The table lists the band gaps of 7 crystals that contain lead, calculated with PBE in Quantum ESPRESSO 7.5. The mean atomic mass is independent of the calculations, being determined by the formula. Band gaps calculated with PBE are usually smaller than measured ones. The calculations leave open whether each of these crystals can be made, and several exist only as theoretical structures.

```
crystal,structure,mean atomic mass (u),band gap (eV)
MgPb,P4/mmm,115.8,0.0
Pb4Te3S,Cmmm,155.5,0.0
AuRhPb4,I422,188.1,0.0
SnPbTeSe,R3m,133.1,0.2
Pb5SeS4,Immm,124.3,0.5
Mg3PbTe2Se2,R3m,86.7,0.6
ScNbPb2O6,P4/mmm,64.8,1.5
```

The band gap broadly decreases as the mean atomic mass increases across the table. Compared with MgPb, SnPbTeSe has a higher mean atomic mass (133.1 u against 115.8 u) but a larger band gap (0.2 eV against 0.0 eV), contrary to the trend.